**Electron affinity, ionisation energy and band gap of films that contain indium**

The electron affinity, ionisation energy and band gap given below for 9 films that contain indium come from calculations with SCAN in VASP. Each structure was first relaxed with PBEsol, and these calculations started from the result.

| crystal | crystal structure | film | electron affinity (eV) | ionisation energy (eV) | band gap (eV) |
|---|---|---|---|---|---|
| Y2ScInN4(110) | P4mm | 11.9 Å | 2.284 | 3.63 | 1.343 |
| AlIn2Sb3(11-20) | P3m1 | 9.1 Å | 3.939 | 4.81 | 0.874 |
| AlGaInSb3(11-20) | P3m1 | 4.4 Å | 3.810 | 5.06 | 1.252 |
| AlGa2In2As5(010) | Cm | 6.2 Å | 4.700 | 5.25 | 0.554 |
| Al2Ga2InP5(100) | Imm2 | 5.9 Å | 5.063 | 5.43 | 0.371 |
| Al2In3SbP4(010) | Cm | 6.2 Å | 4.730 | 5.45 | 0.715 |
| AlIn2AsP2(11-20) | P3m1 | 6.1 Å | 4.736 | 5.49 | 0.756 |
| AlGaIn2N4(11-20) | R3m | 6.7 Å | 4.429 | 5.56 | 1.129 |
| AlIn2Cu3O6(100) | C2/m | 7.0 Å | 5.515 | 5.74 | 0.221 |

There is a general tendency for the ionisation energy to be higher where the electron affinity is larger. Al2Ga2InP5(100) and AlGaIn2N4(11-20) run against this tendency. Although the electron affinity of Al2Ga2InP5(100) is larger, 5.063 eV as against 4.429 eV, its ionisation energy (5.43 eV) is lower than that of AlGaIn2N4(11-20) (5.56 eV). Of all the crystals listed, AlIn2Cu3O6(100) has the highest ionisation energy (5.74 eV) and Y2ScInN4(110) the lowest (3.63 eV).